This table collects calculated ionisation energy and band gap for 14 films with (001) faces that contain silicon. The method throughout is HSE06@PBE, and the program is GPAW 26.7.0. All structures were first relaxed with PBEsol. Only then were the listed properties calculated, with a different method.

<table>
<tr><th>crystal</th><th>crystal structure</th><th>film</th><th>ionisation energy (eV)</th><th>band gap (eV)</th></tr>
<tr><td>Al2SiO5(001)</td><td>Cmcm</td><td>9.1 Å</td><td>9.34</td><td>7.1</td></tr>
<tr><td>ZrSiO4(001)</td><td>I4_1/a</td><td>13.1 Å</td><td>8.72</td><td>6.3</td></tr>
<tr><td>SiO2(001)</td><td>P4_12_12</td><td>8.8 Å</td><td>9.48</td><td>5.6</td></tr>
<tr><td>ZnSiO3(001)</td><td>C2/m</td><td>11.0 Å</td><td>9.07</td><td>4.8</td></tr>
<tr><td>SiGeO4(001)</td><td>P2_1/c</td><td>9.4 Å</td><td>8.54</td><td>4.5</td></tr>
<tr><td>Si2GeN4(001)</td><td>P2_1/m</td><td>13.6 Å</td><td>8.04</td><td>4.5</td></tr>
<tr><td>SiGeN2O(001)</td><td>P2_1</td><td>19.3 Å</td><td>7.47</td><td>4.3</td></tr>
<tr><td>Si5S2O8(001)</td><td>–</td><td>9 Å, S at the surface</td><td>7.91</td><td>4.2</td></tr>
<tr><td>SiGe(001)</td><td>C2/c</td><td>5.6 Å, H-capped</td><td>5.69</td><td>2.8</td></tr>
<tr><td>Si(001)</td><td>diamond</td><td>5.4 Å, H-capped</td><td>5.79</td><td>2.7</td></tr>
<tr><td>Zr3Si3S4O8(001)</td><td>–</td><td>8 Å, S at the surface</td><td>6.48</td><td>2.4</td></tr>
<tr><td>BaSiN2(001)</td><td>Cmce</td><td>3.8 Å</td><td>3.66</td><td>2.4</td></tr>
<tr><td>SiGe4(001)</td><td>C2/m</td><td>8.5 Å, H-capped</td><td>5.21</td><td>2.0</td></tr>
<tr><td>SiGe7(001)</td><td>C2/m</td><td>8.0 Å, H-capped</td><td>4.83</td><td>1.7</td></tr>
</table>

The band gap and the ionisation energy tend to go together here. Where the band gap is larger, the ionisation energy is mostly higher as well. Compare SiGe(001) with Zr3Si3S4O8(001): the band gap of SiGe(001) is larger (2.8 eV against 2.4 eV), while its ionisation energy is lower (5.69 eV against 6.48 eV). This runs against the tendency.